Crystals with the Heusler structure that contain mercury, calculated mean nearest-neighbour distance and Fermi velocity

VASP calculations with r2SCAN gave the mean nearest-neighbour distance and Fermi velocity of the 7 crystals with the Heusler structure that contain mercury tabulated below.

| crystal | mean nearest-neighbour distance (Å) | mean Fermi velocity (×10⁵ m/s) |
|---|---|---|
| LiNdHg2 | 3.172 | 2.15 |
| Ni2HgGe | 2.631 | 5.50 |
| Eu2AlHg | 3.317 | 2.28 |
| LiMg2Hg | 2.907 | 11.65 |
| LiGdHg2 | 3.083 | 6.71 |
| SrCdHg2 | 3.244 | 8.85 |
| TiCo2Hg | 2.606 | 2.83 |

The mean nearest-neighbour distance is largest for Eu2AlHg and smallest for TiCo2Hg, at 3.317 Å and 2.606 Å. No clear link between mean nearest-neighbour distance and Fermi velocity appears here.